### Crystals of space group P-4m2: density, band gap, formation energy and mean nearest-neighbour distance

For 6 crystals of space group P-4m2 I calculated the density, band gap, formation energy and mean nearest-neighbour distance with PBE, running the calculations in VASP 6.6.1. The table lists the results.

```
crystal      density (g/cm³)  band gap (eV)  formation energy (eV/atom)  mean nearest-neighbour distance (Å)
Ca3LaGe8                 4.8           0.00                     -0.4664                                 2.71
In4AsP3                  4.8           0.16                     -0.2297                                 2.60
ZnCdTe2                  5.5           0.71                     -0.4499                                 2.74
Sr3CaHg2Sn2              6.1           0.24                     -0.6573                                 3.44
Ta2MoSiO8                8.1           0.00                     -2.0318                                 1.98
Nb2Co8CuMo               9.2           0.00                     -0.0462                                 2.47
```

On the whole, a larger band gap goes with a larger mean nearest-neighbour distance in this table. Compare In4AsP3 with Ca3LaGe8. With 0.16 eV against 0.00 eV, In4AsP3 has a larger band gap, yet its mean nearest-neighbour distance of 2.60 Å is smaller than the 2.71 Å of Ca3LaGe8.